For 15 crystals of three elements, the elastic constant C44, mean nearest-neighbour distance and longitudinal speed of sound were calculated with r2SCAN+D3(BJ), using the unnamed plane-wave code, and are given in the following table.

```
crystal,C44 (GPa),mean nearest-neighbour distance (Å),longitudinal speed of sound (km/s)
Na6CdI8 (Fm-3m),8.02,3.110,2.693
AgInTe2 (I-42d),19.70,2.784,3.250
LiMgBi (half-Heusler),29.37,2.788,3.308
InAgSe2 (I-42d),17.42,2.608,3.514
MgCuBi (half-Heusler),42.36,2.732,3.860
InAgS2 (I-42d),19.35,2.489,4.049
CdSnP2 (I-42d),43.46,2.525,4.763
SrCa2F6 (I4/mmm),33.82,2.380,6.182
BeSnP2 (I-42d),68.96,2.264,6.234
ScInN2 (P3m1),53.78,2.112,6.325
MgSnO3 (R-3),79.71,2.032,7.020
ScInN2 (R-3m),97.44,2.264,7.476
Sc2ZnO4 (spinel),95.87,2.038,7.890
MgTiO3 (R-3),89.49,1.896,8.923
GaAlN2 (R-3m),164.07,2.044,9.441
```

With respect to the elastic constant C44, the extremes are GaAlN2 at 164.07 GPa and Na6CdI8 at 8.02 GPa. Crystals with a higher longitudinal speed of sound tend to have a higher elastic constant C44 as well. The tendency does not hold for InAgSe2 and AgInTe2. With a longitudinal speed of sound of 3.514 km/s, InAgSe2 exceeds AgInTe2 (3.250 km/s), but the elastic constant C44 of InAgSe2, 17.42 GPa, is lower than that of AgInTe2, 19.70 GPa. Another case of this kind concerns InAgS2 and LiMgBi. Although the longitudinal speed of sound of InAgS2 (4.049 km/s) is higher than that of LiMgBi (3.308 km/s), the elastic constant C44 of InAgS2, 19.35 GPa, is lower than the 29.37 GPa found for LiMgBi. Of the crystals listed, 3 contain nitrogen. Their mean elastic constant C44 is 105.10 GPa, while that of the others is 45.63 GPa.